For 8 crystals that contain hafnium, we compute the minimum direct gap and effective electron mass with PBE, using SIESTA 5.4.2, and collect the results in the table below. Before these calculations, we relax the crystal structures with r2SCAN. We do not calculate the mean atomic mass. We take it from the formula of each crystal.

```json
[
  {"crystal": "Hf3SnO8 (P-4m2)", "mean atomic mass (u)": 65.18, "minimum direct gap (eV)": 2.64, "electron mass (mₑ)": 0.44},
  {"crystal": "KYHf2O6 (P4/mmm)", "mean atomic mass (u)": 58.10, "minimum direct gap (eV)": 3.39, "electron mass (mₑ)": 0.50},
  {"crystal": "ZrHfO4 (P2_12_12)", "mean atomic mass (u)": 55.62, "minimum direct gap (eV)": 4.32, "electron mass (mₑ)": 1.48},
  {"crystal": "HfSiO4 (P2)", "mean atomic mass (u)": 45.10, "minimum direct gap (eV)": 4.89, "electron mass (mₑ)": 0.59},
  {"crystal": "HfSi5N8 (I-4)", "mean atomic mass (u)": 30.78, "minimum direct gap (eV)": 3.47, "electron mass (mₑ)": 0.80},
  {"crystal": "HfPbSO2 (P4/mmm)", "mean atomic mass (u)": 89.95, "minimum direct gap (eV)": 1.49, "electron mass (mₑ)": 0.17},
  {"crystal": "ZrHfGe2O6 (P4mm)", "mean atomic mass (u)": 51.10, "minimum direct gap (eV)": 1.85, "electron mass (mₑ)": 0.59},
  {"crystal": "KHf2BiO6 (P4/mmm)", "mean atomic mass (u)": 70.11, "minimum direct gap (eV)": 2.79, "electron mass (mₑ)": 0.45}
]
```

HfSiO4 has the largest minimum direct gap in the table (4.89 eV), and HfPbSO2 has the smallest minimum direct gap (1.49 eV). As a rule, the table shows a larger effective electron mass for crystals whose minimum direct gap is larger. The trend breaks for KHf2BiO6 and ZrHfGe2O6. Although the minimum direct gap of KHf2BiO6 is larger (2.79 eV, compared with 1.85 eV for ZrHfGe2O6), the effective electron mass of KHf2BiO6 is smaller (0.45 mₑ, compared with 0.59 mₑ).